Results for films that contain fluorine: mean nearest-neighbour distance and electron affinity

Each of the 10 films that contain fluorine in the table was calculated with PBE in GPAW, and the rows give the resulting mean nearest-neighbour distance and electron affinity.

```
crystal          crystal structure                     film  mean nearest-neighbour distance (Å)  electron affinity (eV)
PtF4(110)                     Fdd2                    6.8 Å                                1.919                   8.247
KNaGeF6(110)                 F-43m                    5.9 Å                                1.966                   2.776
K2SiBrF5(110)                    –  12 Å, Br at the surface                                2.048                   2.466
YAgF4(11-20)                  R-3m                    6.0 Å                                2.199                   4.202
BaSrF4(100)                 Pmn2_1                    6.0 Å                                2.437                   1.345
Sr4N2ClF(11-20)                  –   8 Å, Cl at the surface                                2.495                   1.776
CaF2(010)                     Pnma                    5.5 Å                                2.222                   1.770
BaGeF6(11-20)                 R-3m                    3.7 Å                                1.948                   2.900
CuAgF4(001)                 P2_1/c                    5.7 Å                                1.903                   6.899
Sr2ClF3(11-20)                 R3m                    6.3 Å                                2.453                   1.398
```

Crystals with a larger electron affinity tend to have a smaller mean nearest-neighbour distance. The electron affinity of YAgF4(11-20) is larger than that of KNaGeF6(110), 4.202 eV compared with 2.776 eV, and still its mean nearest-neighbour distance is larger: 2.199 Å for YAgF4(11-20), 1.966 Å for KNaGeF6(110). A mean electron affinity of 1.506 eV is found for the 3 crystals that contain strontium, compared with 4.180 eV for all others. In the electron affinity column, the top value is found for PtF4(110) and the bottom value for BaSrF4(100), 8.247 eV and 1.345 eV respectively.